Mean nearest-neighbour distance and work function: results for films with (101) faces

Here are the calculated mean nearest-neighbour distance and work function of 13 films with (101) faces. Method: PBEsol, run in the unnamed code.

```
crystal	crystal structure	film	mean nearest-neighbour distance (Å)	work function (eV)
Ti2N(101)	rutile	5.1 Å	2.0003	3.049
NiRuSi4(101)	P4/mmm	15.9 Å	2.3085	5.063
EuFe2As2(101)	I4/mmm	3.7 Å	2.4178	4.495
BaMn2P2(101)	–	11 Å, P at the surface	2.4211	3.961
BaAlGeF(101)	P4/nmm	7.7 Å	2.5139	2.276
Ti4NbRu5(101)	P4/m	11.2 Å	2.5368	3.828
Hf3Si2(101)	P4/mbm	8.0 Å	2.5951	3.825
NiPdSn4(101)	P4/mmm	3.7 Å	2.6532	4.248
Sc3AlCu2(101)	P4/mmm	6.1 Å	2.6630	3.695
NbIr(101)	–	9 Å, Nb at the surface	2.6873	4.702
Zr2Nb6Ru(101)	–	9 Å, Zr at the surface	2.7129	3.373
Sc2Sb(101)	P4/nmm	7.3 Å	2.8303	2.623
InBi(101)	P4/nmm	6.9 Å	3.0839	4.026
```

The largest mean nearest-neighbour distance is found for InBi(101) (3.0839 Å), the smallest mean nearest-neighbour distance for Ti2N(101) (2.0003 Å). There is no clear trend between mean nearest-neighbour distance and work function among these crystals. NbIr(101) and Zr2Nb6Ru(101) match closely in mean nearest-neighbour distance, at 2.6873 Å and 2.7129 Å. In work function they differ clearly, at 4.702 eV and 3.373 eV.